# Summary of minimum direct gap and effective electron mass for crystals of space group C222

The following table contains calculated values of the minimum direct gap and effective electron mass for 6 crystals of space group C222. The calculations were performed in GPAW 26.7.0 with LDA. The geometries were taken from an earlier relaxation with PBE.

| crystal | minimum direct gap (eV) | electron mass (mₑ) |
|---|---|---|
| Ga6P5N | 0.7 | 0.09 |
| Sn2CO6 | 1.4 | 0.46 |
| ZrHf3O8 | 4.1 | 0.62 |
| Hf2GeO6 | 4.3 | 0.63 |
| Zr2GeO6 | 4.4 | 0.68 |
| GeC2O6 | 4.0 | 0.77 |

A tendency is apparent: where the minimum direct gap is larger, the effective electron mass is usually larger as well. One exception is Hf2GeO6, compared with GeC2O6. Although the minimum direct gap of Hf2GeO6 is larger (4.3 eV against 4.0 eV), its effective electron mass (0.63 mₑ) is smaller than that of GeC2O6 (0.77 mₑ).